For 7 films that contain titanium, the band gap, ionisation energy and electron affinity were calculated with PBEsol using the unnamed code, and the results are given below.

```
crystal            crystal structure                    film  band gap (eV)  ionisation energy (eV)  electron affinity (eV)
TiNiGe(110)             half-Heusler                  11.9 Å           0.15                   4.219                    4.07
HfTiCo2Sb2(11-20)                R3m                   8.4 Å           0.17                   4.253                    4.08
TiWO5(100)                    Pmn2_1                   9.4 Å           0.99                   6.520                    5.53
Ti2GeSnO8(001)                  Immm                   9.8 Å           1.38                   7.186                    5.81
Ti2SeO3(001)                       –  9 Å, Se at the surface           1.64                   6.662                    5.02
Sr2ZrTiO6(100)                  I4/m                  11.2 Å           3.02                   6.170                    3.15
Sc2TiSiO7(010)                    Cm                   4.3 Å           3.26                   5.340                    2.08
```

The electron affinity ranges from 2.08 eV for Sc2TiSiO7(010) to 5.81 eV for Ti2GeSnO8(001). Crystals with a higher ionisation energy mostly have a larger electron affinity as well. Compared with HfTiCo2Sb2(11-20), Sr2ZrTiO6(100) has a higher ionisation energy (6.170 eV against 4.253 eV) but a smaller electron affinity (3.15 eV against 4.08 eV), which runs against the trend. The tendency also fails for Sc2TiSiO7(010) and TiNiGe(110). Although Sc2TiSiO7(010) has the higher ionisation energy, 5.340 eV against 4.219 eV for TiNiGe(110), its electron affinity of 2.08 eV is smaller than that of TiNiGe(110), which is 4.07 eV.